## Minimum direct gaps of crystals of space group P3m1 from calculation

In a series of GPAW calculations with GLLB-SC, the minimum direct gaps were determined for 6 crystals of space group P3m1, and the table summarizes the outcome. All calculations start from crystal structures that had been relaxed beforehand with PBEsol. No calculation was needed for the mean atomic mass, which is obtained directly from the chemical formula.

```
crystal      mean atomic mass (u)  minimum direct gap (eV)
Cd3Te2Se                   111.90                    0.958
Al4GaInP6                   39.86                    2.483
SnC                         65.36                    1.292
Zn3Cd2HgSe6                 91.28                    0.854
AlInAsP                     61.92                    2.244
Zn4SeS3                     54.58                    2.900
```

At the upper end of the minimum direct gap values stands Zn4SeS3 with 2.900 eV, and at the lower end stands Zn3Cd2HgSe6 with 0.854 eV. As a rule, though not without exceptions, the crystals with a higher mean atomic mass are those with a smaller minimum direct gap. An exception to the trend appears when Cd3Te2Se is compared with Zn3Cd2HgSe6. The mean atomic mass of Cd3Te2Se, 111.90 u, is higher than that of Zn3Cd2HgSe6, 91.28 u, and still its minimum direct gap is larger, 0.958 eV against 0.854 eV.